Here are the maximum atomic spin moment and density of states near the Fermi level I calculated for 6 sheets that contain iron, using PBEsol as implemented in GPAW. The geometries come from an earlier relaxation with rev-vdW-DF2, not from these calculations.

| crystal | form | max. spin moment of an atom (μB) | DOS within 0.2 eV of the Fermi level (states/eV per atom) |
|---|---|---|---|
| FeI2 | 2 layers | 3.3 | 1.4 |
| MnFeSe2 | 4 layers | 1.8 | 0.9 |
| FeCl2 | 2 layers | 3.4 | 0.9 |
| FeTe | 4 layers | 2.0 | 0.7 |
| FeC2S2N2 | 2 layers | 3.3 | 0.5 |
| Fe2AsCl | 2 layers | 2.3 | 0.4 |

The density of states near the Fermi level and the maximum atomic spin moment do not seem to be connected in any obvious way here. No crystal in the table has a density of states near the Fermi level above that of FeI2, which is 1.4 states/eV per atom, or below that of Fe2AsCl, which is 0.4 states/eV per atom.